Table of mean nearest-neighbour distance, density and net spin moment per atom for crystals of space group Cmmm

Listed here are 7 crystals of space group Cmmm with their mean nearest-neighbour distance, density and net spin moment per atom. These are calculated values, obtained with r2SCAN in the unnamed plane-wave code, not measurements.

| crystal | mean nearest-neighbour distance (Å) | density (g/cm³) | net moment per atom (μB) |
|---|---|---|---|
| MgFeF4 | 1.99 | 3.76 | 0.67 |
| FeNiF4 | 1.99 | 4.58 | 0.34 |
| TiVO4 | 1.92 | 4.45 | 0.17 |
| LuMoO4 | 1.99 | 7.40 | 0.17 |
| HfVO4 | 1.95 | 7.27 | 0.17 |
| Al6CoIr5 | 2.55 | 12.43 | 0.06 |
| Fe5Co3Ni2 | 2.44 | 8.31 | 2.22 |

Broadly, the density follows the mean nearest-neighbour distance: a larger mean nearest-neighbour distance mostly goes with a higher density. Compare MgFeF4 with HfVO4: the mean nearest-neighbour distance of MgFeF4 is larger (1.99 Å against 1.95 Å), while its density is lower (3.76 g/cm³ against 7.27 g/cm³). This runs against the tendency. Among these crystals the mean nearest-neighbour distance is largest for Al6CoIr5 and smallest for TiVO4, with values of 2.55 Å and 1.92 Å.